Table of crystals that contain iron with degree of spin polarisation near the Fermi level and net spin moment per atom

The table lists degree of spin polarisation near the Fermi level and net spin moment per atom for 17 crystals that contain iron. We compute all values with PBE in CP2K. The structures come from an earlier relaxation with PBEsol, a different method from the one used here.

```json
[
  {"crystal": "ScHfFe4 (F-43m)", "degree of spin polarisation (%)": 13.80, "net moment per atom (μB)": 1.0},
  {"crystal": "FeCo (R-3m)", "degree of spin polarisation (%)": 58.12, "net moment per atom (μB)": 2.1},
  {"crystal": "TaFe2B4 (Immm)", "degree of spin polarisation (%)": 56.70, "net moment per atom (μB)": 0.3},
  {"crystal": "FeW3 (Fm-3m)", "degree of spin polarisation (%)": 16.59, "net moment per atom (μB)": 0.5},
  {"crystal": "MnFeNi5Pt (Pmm2)", "degree of spin polarisation (%)": 33.19, "net moment per atom (μB)": 1.2},
  {"crystal": "SrFeO3 (cubic perovskite)", "degree of spin polarisation (%)": 24.48, "net moment per atom (μB)": 0.7},
  {"crystal": "LaFe2BiO6 (P4/mmm)", "degree of spin polarisation (%)": 62.62, "net moment per atom (μB)": 0.6},
  {"crystal": "CdFePb2O4 (Pmmm)", "degree of spin polarisation (%)": 58.95, "net moment per atom (μB)": 0.4},
  {"crystal": "MnFe3 (Cmmm)", "degree of spin polarisation (%)": 44.60, "net moment per atom (μB)": 1.8},
  {"crystal": "MgFeCuMo (P4mm)", "degree of spin polarisation (%)": 32.05, "net moment per atom (μB)": 0.6},
  {"crystal": "MnFe4Pt5 (P2/m)", "degree of spin polarisation (%)": 31.84, "net moment per atom (μB)": 1.7},
  {"crystal": "Fe3Ni2Re3 (Amm2)", "degree of spin polarisation (%)": 21.63, "net moment per atom (μB)": 0.5},
  {"crystal": "Fe2CoRh (Cmmm)", "degree of spin polarisation (%)": 67.23, "net moment per atom (μB)": 2.1},
  {"crystal": "Ga2FeSe4 (P-42m)", "degree of spin polarisation (%)": 99.51, "net moment per atom (μB)": 0.6},
  {"crystal": "Fe2Co2NiPt (Amm2)", "degree of spin polarisation (%)": 58.06, "net moment per atom (μB)": 1.6},
  {"crystal": "Fe2Ni3Ru (P4/mmm)", "degree of spin polarisation (%)": 20.55, "net moment per atom (μB)": 1.2},
  {"crystal": "ScFe2 (cubic Laves)", "degree of spin polarisation (%)": 26.60, "net moment per atom (μB)": 0.9}
]
```

Among these crystals, Ga2FeSe4 shows the highest degree of spin polarisation near the Fermi level (99.51 %), while ScHfFe4 shows the lowest (13.80 %). The degree of spin polarisation near the Fermi level and the net spin moment per atom vary here without any clear connection. FeCo and CdFePb2O4 have nearly the same degree of spin polarisation near the Fermi level (58.12 % and 58.95 %), but their net spin moment per atom differs clearly: 2.1 μB against 0.4 μB. Mean degree of spin polarisation near the Fermi level: 61.14 % for the 3 crystals that contain cobalt, 38.79 % for all others.